Films with (110) faces and their calculated surface energy, work function and mean nearest-neighbour distance

Below are the surface energy, work function and mean nearest-neighbour distance of 18 films with (110) faces. All values were calculated at the PBE level with the unnamed code.

\begin{tabular}{lrrrrr}
\hline
crystal & crystal structure & film & surface energy (J/m²) & work function (eV) & mean nearest-neighbour distance (Å) \\
\hline
Ta3Mo3N4(110) & P4mm & 8.6 Å & 2.02 & 3.51 & 2.10 \\
VCoSi(110) & half-Heusler & 7.7 Å & 2.68 & 4.39 & 2.27 \\
FeCo(110) & CsCl type & 10.1 Å & 2.31 & 4.84 & 2.42 \\
Al2CoRu(110) & Heusler & 4.2 Å & 2.34 & 4.76 & 2.52 \\
ZrSi2(110) & Fddd & 8.8 Å & 1.98 & 3.89 & 2.55 \\
NbRuSb(110) & half-Heusler & 6.6 Å & 1.82 & 4.18 & 2.60 \\
TiTaAl8(110) & P2/m & 5.1 Å & 1.21 & 4.27 & 2.61 \\
NiCuAgSn(110) & F-43m & 8.9 Å & 0.73 & 4.35 & 2.63 \\
TiRe2Mo(110) & Heusler & 11.0 Å & 3.03 & 4.66 & 2.64 \\
Mo(110) & bcc & 11.2 Å & 2.87 & 4.49 & 2.66 \\
LiAl(110) & Fd-3m & 6.7 Å & 0.74 & 4.06 & 2.72 \\
ZrPtSn(110) & half-Heusler & 6.8 Å & 1.72 & 4.20 & 2.73 \\
TiAl(110) & P4/mmm & 16.0 Å & 1.64 & 4.04 & 2.80 \\
BaSrPt2Sb6(110) & Amm2 & 8.0 Å & 0.30 & 3.68 & 2.81 \\
HfTi3(110) & P4/mmm & 10.6 Å & 1.54 & 3.99 & 2.81 \\
Mg2ZnAg(110) & Heusler & 11.7 Å & 0.73 & 4.00 & 2.85 \\
PbSe(110) & rock salt & 6.6 Å & 0.51 & 4.39 & 3.03 \\
In(110) & I4/mmm & 14.6 Å & 0.33 & 3.85 & 3.29 \\
\hline
\end{tabular}

Of the crystals listed, In(110) has the largest mean nearest-neighbour distance, at 3.29 Å, while Ta3Mo3N4(110) has the smallest, at 2.10 Å. On the whole, the mean nearest-neighbour distance runs against the surface energy: where the surface energy is higher, the mean nearest-neighbour distance is usually smaller. An exception is TiRe2Mo(110): its surface energy (3.03 J/m²) is higher than that of Ta3Mo3N4(110) (2.02 J/m²), yet its mean nearest-neighbour distance (2.64 Å) is larger than that of Ta3Mo3N4(110) (2.10 Å).